# Computed minimum optical phonon frequency, transverse speed of sound and bulk modulus of selected crystals of four elements

I calculated the minimum optical phonon frequency, transverse speed of sound and bulk modulus for 13 crystals of four elements with PET-OMat-S, using UPET, and list the results below.

| crystal | min. optical phonon at Γ (cm⁻¹) | transverse speed of sound (km/s) | bulk modulus (GPa) |
|---|---|---|---|
| MnRhB2P2 (Pm) | 157 | 3.8 | 189.7 |
| Al4NiPtRu2 (R-3m) | 131 | 3.2 | 186.5 |
| HfTiVN3 (P3m1) | 121 | 4.0 | 237.8 |
| TiTaW5Mo (R3m) | 114 | 2.3 | 249.2 |
| BaYSiH (P-6m2) | 102 | 2.1 | 41.9 |
| AlFeAs2O6 (R3m) | 70 | 2.7 | 90.3 |
| NiPtSiGe (Pmn2_1) | 68 | 2.3 | 146.6 |
| Ti2TaNbSi8 (Pmm2) | 65 | 3.8 | 143.1 |
| Ga3In2SbAs4 (Cm) | 48 | 2.4 | 50.9 |
| ZrTiSiGe (Pmmm) | −33 | 2.2 | 112.8 |
| SrLaNi2S6 (Fm-3m) | −127 | 1.6 | 83.5 |
| LaNi2PbS6 (Fm-3m) | −149 | 1.4 | 85.8 |
| NaCrMoS4 (P2/m) | −168 | 2.3 | 35.2 |

Crystals with a higher bulk modulus mostly have a higher minimum optical phonon frequency as well. The tendency does not hold for ZrTiSiGe and BaYSiH. Although ZrTiSiGe has the higher bulk modulus, 112.8 GPa compared with 41.9 GPa, its minimum optical phonon frequency of −33 cm⁻¹ is lower than the 102 cm⁻¹ of BaYSiH. Mean bulk modulus: 185.7 GPa for the 4 crystals that contain titanium, 101.2 GPa for the rest. At the top end of bulk modulus is TiTaW5Mo with 249.2 GPa. At the bottom end is NaCrMoS4 with 35.2 GPa.

A negative frequency in the table below is an imaginary one, and it shows that the structure is not stable in this arrangement.